**Mean nearest-neighbour distance, effective electron mass and minimum direct gap of crystals that contain calcium**

The values in the following table are mean nearest-neighbour distance, effective electron mass and minimum direct gap for 7 crystals that contain calcium, all computed with PBE in VASP 6.6.1.

| crystal | structure | mean nearest-neighbour distance (Å) | electron mass (mₑ) | minimum direct gap (eV) |
|---|---|---|---|---|
| SrCaLi8B4O12 | P2/m | 1.653 | 0.6 | 4.588 |
| CaLaAlO4 | I4mm | 2.067 | 0.7 | 3.458 |
| Ca3Al2N4 | C2/c | 2.096 | 1.3 | 2.537 |
| CaGeSn2O6 | P4/mmm | 2.196 | 0.3 | 2.460 |
| BaCa2Sn3O9 | P4/mmm | 2.211 | 0.2 | 1.818 |
| CaGeS2 | R-3m | 2.791 | 0.3 | 1.627 |
| CaAl4PbTe8 | P422 | 2.765 | 0.3 | 1.527 |

The largest minimum direct gap in the table belongs to SrCaLi8B4O12 (4.588 eV), the smallest to CaAl4PbTe8 (1.527 eV). In most pairs of crystals, the one with the larger mean nearest-neighbour distance has the smaller minimum direct gap. CaGeS2 and CaAl4PbTe8 go against this tendency. CaGeS2 has the larger mean nearest-neighbour distance (2.791 Å against 2.765 Å), yet its minimum direct gap is larger (1.627 eV against 1.527 eV). For the 4 entries that contain oxygen, the mean minimum direct gap is 3.081 eV. The remaining entries give 1.897 eV.